### Crystals that contain cadmium: density, formation energy and longitudinal speed of sound

For 11 crystals that contain cadmium I calculated the density, formation energy and longitudinal speed of sound with PET-MAD-S 1.6+D3(BJ), using UPET 0.3.1, and collected the results in the table below.

| crystal | structure | density (g/cm³) | formation energy (eV/atom) | longitudinal speed of sound (km/s) |
|---|---|---|---|---|
| ZnCdSb3I | Cc | 6.0 | −0.255 | 3.0 |
| Cd4HgTe4Se | Imm2 | 6.2 | −0.493 | 3.0 |
| Cd4Te3Se | P-43m | 5.7 | −0.584 | 3.2 |
| Cd4TeSe3 | P-43m | 5.7 | −0.680 | 3.4 |
| Cd8TeSe7 | P3m1 | 5.6 | −0.709 | 3.4 |
| Cd10TeSe8S | C222 | 5.6 | −0.727 | 3.5 |
| Cd3Hg2SeS4 | I-4m2 | 6.1 | −0.610 | 3.5 |
| Zn2Cd2SeS3 | Pmm2 | 4.8 | −0.898 | 4.4 |
| Cd2SiGeAs4 | I-4 | 5.4 | −0.167 | 4.5 |
| Zn2Cd2SiGeS8 | C2/m | 4.3 | −0.668 | 5.2 |
| ZnCdSiS4 | Imma | 4.2 | −0.727 | 5.4 |

The mean longitudinal speed of sound is 5.0 km/s for the 3 crystals that contain silicon and 3.4 km/s for all the others. There is a general tendency for the longitudinal speed of sound to be lower when the density is higher, but it is a tendency, not a strict rule. For Cd3Hg2SeS4 and Cd4Te3Se, the density is 6.1 g/cm³ and 5.7 g/cm³, and the longitudinal speed of sound is 3.5 km/s and 3.2 km/s. Here the crystal with the higher density has the higher longitudinal speed of sound, against the tendency.